For this report, the maximum shift of a host atom and density of states near the Fermi level of 15 point defects in crystals that contain tantalum were calculated with r2SCAN using the unnamed plane-wave code, and the results are collected in the following table.

| crystal | crystal structure | defect | max. shift of a host atom (Å) | DOS within 0.4 eV of the Fermi level (states/eV per atom) |
|---|---|---|---|---|
| TaNbAl6 | Cmmm | Nb-on-Ta antisite, cell of 32 atoms | 0.00 | 0.1 |
| Ta4N5 | I4/m | N interstitial, cell of 37 atoms | 0.71 | 0.2 |
| Ta3Nb4VN8 | Cm | Nb vacancy (site 3 of 4), cell of 31 atoms | 0.15 | 0.2 |
| TaAl4Ir5 | P4/mmm | Ta-on-Al antisite (site 1 of 2), cell of 40 atoms | 0.09 | 0.2 |
| ZrTa2C3 | P-3m1 | Zr vacancy, cell of 23 atoms | 0.09 | 0.2 |
| TaWSi4 | C2/m | W vacancy, cell of 35 atoms | 0.10 | 0.3 |
| ZrTa2Nb3N6 | Cm | Zr-on-Ta antisite (site 1 of 2), cell of 36 atoms | 0.06 | 0.3 |
| ZrTa3C4 | P2_1/m | C vacancy (next to 5 Ta and 1 Zr), cell of 31 atoms | 0.09 | 0.3 |
| Ti3Ta3Al2C4 | P-3m1 | Ti vacancy (3-fold site), cell of 47 atoms | 0.05 | 0.3 |
| TaW2N3 | P-6m2 | N vacancy (next to 3 Ta and 3 W), cell of 23 atoms | 0.06 | 0.4 |
| Ta5NbC3 | Cm | Ta vacancy (site 2 of 5), cell of 35 atoms | 0.09 | 0.4 |
| Ta5NbN3 | Cm | Ta interstitial, cell of 28 atoms | 1.79 | 0.4 |
| TaW5Mo2 | Pm | W vacancy (next to 2 Mo, 2 Ta and 4 W), cell of 31 atoms | 0.09 | 0.5 |
| Ta3WMo2 | Amm2 | Ta-on-Mo antisite (14-fold site), cell of 36 atoms | 0.04 | 0.7 |
| ZrTaCu | I4mm | Ta-on-Zr antisite, cell of 27 atoms | 0.09 | 0.9 |

Comparing the maximum shift of a host atom with the density of states near the Fermi level, no clear relation between the two can be seen for these crystals. At 1.79 Å, the maximum shift of a host atom of the Ta interstitial in Ta5NbN3 is the largest in the table, whereas the Nb-on-Ta antisite in TaNbAl6 has the smallest maximum shift of a host atom, with 0.00 Å.